# Crystals of space group R-3m compared by elastic constant C33, formation energy, band gap and mean nearest-neighbour distance

The table below lists 18 crystals of space group R-3m with their elastic constant C33, formation energy, band gap and mean nearest-neighbour distance, all of them calculated with PBEsol in Quantum ESPRESSO.

```
crystal    C33 (GPa)  formation energy (eV/atom)  band gap (eV)  mean nearest-neighbour distance (Å)
Sr2N            45.6                       -0.65            0.0                               2.5763
KYTe2           47.6                       -1.40            1.1                               3.1657
Ca2AsI          51.8                       -1.51            1.4                               2.9997
Ca2PCl          56.3                       -1.72            1.3                               2.8485
KLaS2           56.4                       -1.93            2.5                               2.9648
LiYTe2          57.1                       -1.31            0.7                               3.0004
CaAs2C          61.1                        0.33            0.5                               2.0792
KBiS2           64.5                       -0.84            1.4                               2.9167
Ca2HN           79.0                       -0.90            2.0                               2.4429
CsInS2          90.7                       -0.92            1.9                               2.8445
NaHF2           94.8                       -2.29            6.9                               1.4380
BaCdF4         120.8                       -2.96            3.8                               2.3878
NaInF2         178.8                       -2.12            0.0                               2.1861
ScAuTe2        182.3                       -0.62            0.0                               2.6382
CuInS2         226.6                       -0.39            1.0                               2.2318
CaZn3O4        265.7                       -1.75            1.6                               2.1775
Mg2ZnCdO4      296.4                       -1.97            1.8                               2.1503
GaInCu2O4      421.5                       -1.24            0.5                               1.8958
```

If you run down the column, GaInCu2O4 has the highest elastic constant C33 at 421.5 GPa, and Sr2N has the lowest at 45.6 GPa. Looking across the table, a higher elastic constant C33 tends to come with a smaller mean nearest-neighbour distance. The tendency does not hold for every pair. ScAuTe2 has the higher elastic constant C33 (182.3 GPa against 61.1 GPa for CaAs2C), yet its mean nearest-neighbour distance of 2.6382 Å is larger than that of CaAs2C, at 2.0792 Å. We see the same kind of exception again with LiYTe2 and Sr2N. Here LiYTe2 has the higher elastic constant C33, 57.1 GPa against 45.6 GPa for Sr2N, so you might expect its mean nearest-neighbour distance to follow, but the mean nearest-neighbour distance of LiYTe2 is larger, at 3.0004 Å compared with 2.5763 Å. The mean elastic constant C33 is 327.9 GPa for the 3 crystals that contain oxygen and 94.2 GPa for all the rest.